## Crystals of space group P-3m1 with their calculated elastic constant C12 and Young's modulus

Listed are 11 crystals of space group P-3m1 and their elastic constant C12 and Young's modulus. The calculations used PET-OMat-S and were carried out in UPET 0.3.1.

```json
[
  {"crystal": "TiMo2N3", "C12 (GPa)": 170.9, "Young's modulus (GPa)": 478.8},
  {"crystal": "Al2InN3", "C12 (GPa)": 140.7, "Young's modulus (GPa)": 320.4},
  {"crystal": "Gd2O3", "C12 (GPa)": 136.9, "Young's modulus (GPa)": 106.5},
  {"crystal": "Co6Cu", "C12 (GPa)": 123.3, "Young's modulus (GPa)": 213.5},
  {"crystal": "TiAl2Ni3", "C12 (GPa)": 121.5, "Young's modulus (GPa)": 157.0},
  {"crystal": "LuSc2N3", "C12 (GPa)": 94.2, "Young's modulus (GPa)": 341.1},
  {"crystal": "BaSrPt2P2", "C12 (GPa)": 85.4, "Young's modulus (GPa)": 83.3},
  {"crystal": "CoPtTe2", "C12 (GPa)": 77.6, "Young's modulus (GPa)": 70.1},
  {"crystal": "Co5AuSn6", "C12 (GPa)": 64.6, "Young's modulus (GPa)": 99.5},
  {"crystal": "In2AuSb3", "C12 (GPa)": 32.9, "Young's modulus (GPa)": 29.9},
  {"crystal": "HgSn2Se3", "C12 (GPa)": 29.1, "Young's modulus (GPa)": 16.9}
]
```

At one end of the elastic constant C12 column stands TiMo2N3 with 170.9 GPa. At the other end stands HgSn2Se3 with 29.1 GPa. Where the elastic constant C12 is higher, the Young's modulus is mostly higher too.

Compare Gd2O3 with LuSc2N3. With 136.9 GPa against 94.2 GPa, Gd2O3 has the higher elastic constant C12. Its Young's modulus, however, is lower, at 106.5 GPa against 341.1 GPa. Crystals that contain nitrogen, 3 in all, average 135.3 GPa in elastic constant C12, against 83.9 GPa for the rest.